The following table gives 13 films with (001) faces that contain nitrogen together with their work function, mean nearest-neighbour distance, surface energy and density of states near the Fermi level, as obtained from PBEsol calculations run in Quantum ESPRESSO.

| crystal | crystal structure | film | work function (eV) | mean nearest-neighbour distance (Å) | surface energy (J/m²) | DOS within 0.2 eV of the Fermi level (states/eV per atom) |
|---|---|---|---|---|---|---|
| Hf2TiN3(001) | Immm | 18.7 Å | 3.6 | 2.16 | 3.13 | 0.49 |
| Ti4VN5(001) | Immm | 14.8 Å | 3.2 | 2.04 | 2.98 | 0.46 |
| ZrTi4N5(001) | Immm | 7.6 Å | 3.0 | 2.01 | 2.98 | 0.52 |
| Hf2NbN3(001) | Immm | 19.0 Å | 3.7 | 2.19 | 2.97 | 0.42 |
| Nb3CN2(001) | Immm | 14.1 Å | 3.4 | 2.14 | 2.13 | 0.47 |
| Hf3C2N(001) | I4/mmm | 6.9 Å | 3.4 | 2.23 | 2.08 | 0.21 |
| Zr2AlN3(001) | I4/mmm | 20.0 Å | 2.4 | 2.08 | 1.80 | 0.30 |
| HfN(001) | rock salt | 9.1 Å | 2.4 | 2.18 | 1.78 | 0.46 |
| ZrN(001) | rock salt | 9.1 Å | 2.2 | 2.20 | 1.66 | 0.42 |
| ZrHfN2(001) | I4_1/amd | 6.8 Å | 2.3 | 2.20 | 1.65 | 0.37 |
| TiN(001) | rock salt | 6.3 Å | 2.9 | 2.04 | 1.49 | 0.39 |
| Ti2VN3(001) | I4/mmm | 12.5 Å | 3.2 | 2.02 | 1.19 | 0.53 |
| InN(001) | rock salt | 7.0 Å | 4.3 | 2.30 | 0.93 | 0.13 |

Of all the crystals in the table, InN(001) has the largest mean nearest-neighbour distance, at 2.30 Å, and ZrTi4N5(001) the smallest mean nearest-neighbour distance, at 2.01 Å. A higher density of states near the Fermi level and a smaller mean nearest-neighbour distance tend to go together in these crystals, even if not every crystal fits the pattern. Look at Hf2TiN3(001) and TiN(001) to see that the rule is not strict: Hf2TiN3(001) has a higher density of states near the Fermi level (0.49 states/eV per atom against 0.39 states/eV per atom), but a larger mean nearest-neighbour distance (2.16 Å against 2.04 Å).